## Calculated mean nearest-neighbour distance, minimum direct gap and electron affinity for films that contain gallium

For 12 films that contain gallium I calculated the mean nearest-neighbour distance, minimum direct gap and electron affinity with PBEsol, using the unnamed plane-wave code, and collected the results below.

| crystal | crystal structure | film | mean nearest-neighbour distance (Å) | minimum direct gap (eV) | electron affinity (eV) |
|---|---|---|---|---|---|
| AlGaPN(11-20) | R3m | 8.6 Å | 1.94 | 0.36 | 4.445 |
| AlGa3As2P2(010) | Cm | 5.9 Å | 2.37 | 0.43 | 5.041 |
| GaInAg2Se4(100) | I-4 | 15.0 Å | 2.46 | 0.56 | 5.293 |
| Al3Ga2Sb5(100) | C2 | 19.4 Å | 2.66 | 0.60 | 4.087 |
| GaInAs2(11-20) | R3m | 12.5 Å | 2.49 | 0.73 | 4.163 |
| GaAlAs2(11-20) | P3m1 | 16.0 Å | 2.44 | 1.21 | 4.063 |
| Ga2AsP(11-20) | P3m1 | 5.9 Å | 2.36 | 1.33 | 4.613 |
| GaAlN2(11-20) | R3m | 4.7 Å | 1.84 | 1.44 | 4.023 |
| GaAs(11-20) | wurtzite | 4.0 Å | 2.39 | 1.72 | 3.780 |
| AlGaIn2P4(010) | Cm | 4.0 Å | 2.35 | 2.06 | 3.760 |
| NbGaO4(001) | P2/c | 7.4 Å | 1.89 | 2.63 | 4.161 |
| ScZnGaO4(11-20) | R3m | 6.5 Å | 1.91 | 2.76 | 3.504 |

As a rule, though with exceptions, the electron affinity is smaller where the minimum direct gap is larger. Ga2AsP(11-20) and Al3Ga2Sb5(100) go against this. Ga2AsP(11-20) has the larger minimum direct gap of the two (1.33 eV against 0.60 eV), yet its electron affinity is larger: 4.613 eV against 4.087 eV. A further exception: NbGaO4(001) has a larger minimum direct gap than GaAlN2(11-20) (2.63 eV and 1.44 eV), and still its electron affinity of 4.161 eV is larger than the 4.023 eV of GaAlN2(11-20). The minimum direct gap runs from 0.36 eV for AlGaPN(11-20) up to 2.76 eV for ScZnGaO4(11-20).